**Worked example: volume per atom and density of crystals of space group I4/mmm that contain arsenic**

The values in the table are not measured but calculated: volume per atom and density for 6 crystals of space group I4/mmm that contain arsenic, obtained with LDA in VASP 6.6.1. The mean atomic mass in the table is simply derived from the formula of each crystal.

\begin{tabular}{lrrr}
\hline
crystal & mean atomic mass (u) & volume per atom (Å³) & density (g/cm³) \\
\hline
BaAg2As2 & 100.6 & 21.99 & 7.595 \\
SrPd2As2 & 90.1 & 18.90 & 7.913 \\
BaZn2As2 & 83.6 & 21.67 & 6.405 \\
CaPd2As2 & 80.6 & 18.07 & 7.402 \\
SrCu2As2 & 72.9 & 17.93 & 6.752 \\
BAs & 42.9 & 16.12 & 4.416 \\
\hline
\end{tabular}

If we order the crystals by mean atomic mass, the density mostly increases along the list as well. Check BaAg2As2 and SrPd2As2 for yourself. BaAg2As2 has the higher mean atomic mass (100.6 u, against 90.1 u for SrPd2As2), yet its density (7.595 g/cm³) is lower than that of SrPd2As2 (7.913 g/cm³). Comparing BaAg2As2 with SrPd2As2, we find that BaAg2As2 has the heavier atoms but also the larger volume per atom (21.99 Å³ against 18.90 Å³). The larger volume explains why BaAg2As2 is less dense. In this set, no crystal has a density above that of SrPd2As2 (7.913 g/cm³), and none has one below that of BAs (4.416 g/cm³).